The following table gathers 11 crystals that contain nitrogen, together with their c-axis lattice thermal conductivity at 300 K, mean nearest-neighbour distance, minimum optical phonon frequency and minimum direct gap as calculated at the PBEsol level in VASP 6.6.1.

```
crystal             c-axis lattice thermal conductivity at 300 K (W/(m K))  mean nearest-neighbour distance (Å)  min. optical phonon at Γ (cm⁻¹)  minimum direct gap (eV)
AlIn3N4 (R-3m)                                                         5.4                                 2.23                               92                      0.9
ScAl2Ga3N6 (P-4m2)                                                    26.4                                 1.94                               93                      2.5
ScAlIn2N4 (R3m)                                                        4.9                                 2.21                              104                      1.6
MgMoN2 (P6_3/mmc)                                                     28.7                                 2.12                              122                      1.6
Sc2InN3 (I-4m2)                                                       21.5                                 2.10                              124                      1.9
SrZn2N2 (P-3m1)                                                        9.1                                 2.22                              129                      0.6
AlGaIn2N4 (I-4)                                                       50.7                                 1.97                              142                      1.0
ScAlGa2N4 (P-42m)                                                     52.9                                 1.94                              181                      2.9
Ga3AlN4 (I-42m)                                                      108.7                                 1.91                              202                      2.3
ScAl2GaN4 (I-4)                                                       43.9                                 1.93                              227                      3.3
ScN (P6_3/mmc)                                                       120.9                                 2.13                              240                      1.0
```

The c-axis lattice thermal conductivity at 300 K ranges from 4.9 W/(m K) for ScAlIn2N4 up to 120.9 W/(m K) for ScN. If you plot the minimum optical phonon frequency against the c-axis lattice thermal conductivity at 300 K, most points follow a rising trend, so a higher c-axis lattice thermal conductivity at 300 K usually means a higher minimum optical phonon frequency. You can see an exception in ScAl2Ga3N6 and SrZn2N2: ScAl2Ga3N6 has the higher c-axis lattice thermal conductivity at 300 K of the two, 26.4 W/(m K) compared with 9.1 W/(m K), and still its minimum optical phonon frequency (93 cm⁻¹) is lower than that of SrZn2N2 (129 cm⁻¹).